**Films with (110) faces: electron affinity, ionisation energy and minimum direct gap**

What follows is a table of 18 films with (110) faces. The electron affinity, ionisation energy and minimum direct gap given for each were calculated in CP2K 2026.2 with LDA.

\begin{tabular}{lrrrrr}
\hline
crystal & crystal structure & film & electron affinity (eV) & ionisation energy (eV) & minimum direct gap (eV) \\
\hline
CsKO(110) & half-Heusler & 11.7 Å & 1.363 & 2.409 & 1.05 \\
Na2Se(110) & antifluorite & 14.5 Å & 2.941 & 4.809 & 1.98 \\
SiGe2Sn(110) & I-42d & 6.3 Å, H-capped & 3.067 & 4.519 & 1.48 \\
GeSn(110) & zinc blende & 6.5 Å, H-capped & 3.339 & 4.454 & 1.45 \\
ZnTe(110) & zinc blende & 12.8 Å & 3.415 & 5.209 & 1.79 \\
SiGe(110) & zinc blende & 15.7 Å, H-capped & 3.420 & 4.222 & 0.82 \\
Ge(110) & Ia-3 & 7.3 Å, H-capped & 3.430 & 4.134 & 0.72 \\
Sn(110) & diamond & 4.7 Å, H-capped & 3.433 & 4.962 & 1.83 \\
AlN(110) & zinc blende & 4.7 Å & 3.611 & 5.338 & 2.05 \\
Pb5SeS4(110) & I4/mmm & 11.8 Å & 3.711 & 4.598 & 0.89 \\
Si(110) & diamond & 17.4 Å, H-capped & 3.810 & 4.588 & 0.78 \\
GaCuTe2(110) & – & 8 Å, Te at the surface & 3.992 & 4.865 & 1.07 \\
Ga2Cu2Te3Se(110) & – & 8 Å, Se at the surface & 4.053 & 5.023 & 1.00 \\
CdSe(110) & zinc blende & 8.6 Å & 4.438 & 5.764 & 1.33 \\
GaP(110) & zinc blende & 9.7 Å & 4.589 & 5.420 & 1.60 \\
InAgSe2(110) & I-42d & 8.6 Å & 4.682 & 5.697 & 1.01 \\
InN(110) & zinc blende & 5.4 Å & 4.918 & 5.490 & 0.76 \\
TiO2(110) & rutile & 9.7 Å & 6.357 & 7.744 & 1.39 \\
\hline
\end{tabular}

The electron affinity tends to follow the ionisation energy. Crystals whose ionisation energy is higher mostly show a larger electron affinity, though not in every case. One departure from the rule is found in ZnTe(110), whose ionisation energy of 5.209 eV is higher than the 4.588 eV of Si(110), while its electron affinity of 3.415 eV is smaller than the 3.810 eV of Si(110). Of all the crystals in the table, TiO2(110) has the highest ionisation energy, 7.744 eV, and CsKO(110) the lowest, 2.409 eV.